**Crystals that contain lead: volume per atom and minimum direct gap**

Logged here are 8 crystals that contain lead with their volume per atom and minimum direct gap, computed at the optB88-vdW level using CP2K. Mean atomic masses are worked out from the formulae alone and are not part of the computed results.

| crystal | structure | volume per atom (Å³) | mean atomic mass (u) | minimum direct gap (eV) |
|---|---|---|---|---|
| Tl2SnPbI6 | P4/m | 46.65 | 150 | 1.189 |
| Pb3I5Br | P3m1 | 43.49 | 148 | 2.127 |
| Sn4PbTe5 | I4/mmm | 34.84 | 132 | 0.383 |
| ZnHgPb6S8 | P2/m | 27.00 | 110 | 0.944 |
| Sn2Pb3O7 | I4/mmm | 15.23 | 81 | 2.017 |
| PbZrO3 | cubic perovskite | 14.68 | 69 | 2.463 |
| ZrTiPb2O6 | P4mm | 14.08 | 65 | 2.079 |
| PbTiO3 | P4mm | 13.68 | 61 | 2.965 |

Volume per atom and mean atomic mass put the crystals in one and the same order. Mean volume per atom: 14.42 Å³ for the 4 crystals that contain oxygen, 38.00 Å³ for all the others.